Collected here are 9 films with (010) faces that contain silicon together with their density of states near the Fermi level, mean nearest-neighbour distance and work function, as calculated in VASP 6.6.1 with PBE.

```
crystal          crystal structure                     film  DOS within 0.2 eV of the Fermi level (states/eV per atom)  mean nearest-neighbour distance (Å)  work function (eV)
Ce2Al2SiGe(010)               Imm2                    4.2 Å                                                        2.3                                2.651               3.211
WSiGe(010)                    Cmcm                   12.1 Å                                                        0.5                                2.606               4.289
ZrHfSi2(010)                Pmc2_1                   10.6 Å                                                        0.7                                2.573               3.861
HfIrSi2(010)                Pmn2_1                   11.5 Å                                                        0.4                                2.514               3.732
NiRh3Si4(010)                    –   9 Å, Ni at the surface                                                        0.3                                2.349               4.512
Ni2PtIrSi4(010)                  –  12 Å, Pt at the surface                                                        0.4                                2.344               4.626
CoCuSi2(010)                Pmn2_1                   15.6 Å                                                        0.4                                2.309               4.714
CoNiSi2(010)                Pmc2_1                   17.5 Å                                                        0.4                                2.264               4.168
SiC(010)                        Cm                    4.2 Å                                                        0.2                                1.682               4.345
```

At 2.3 states/eV per atom, the density of states near the Fermi level of Ce2Al2SiGe(010) is the highest in the table. At the other end stands SiC(010), whose density of states near the Fermi level of 0.2 states/eV per atom is the lowest. On the whole, the mean nearest-neighbour distance is larger where the density of states near the Fermi level is higher, although the rule is not strict. One exception is CoNiSi2(010), which has a higher density of states near the Fermi level than NiRh3Si4(010) (0.4 states/eV per atom against 0.3 states/eV per atom) but a smaller mean nearest-neighbour distance (2.264 Å against 2.349 Å).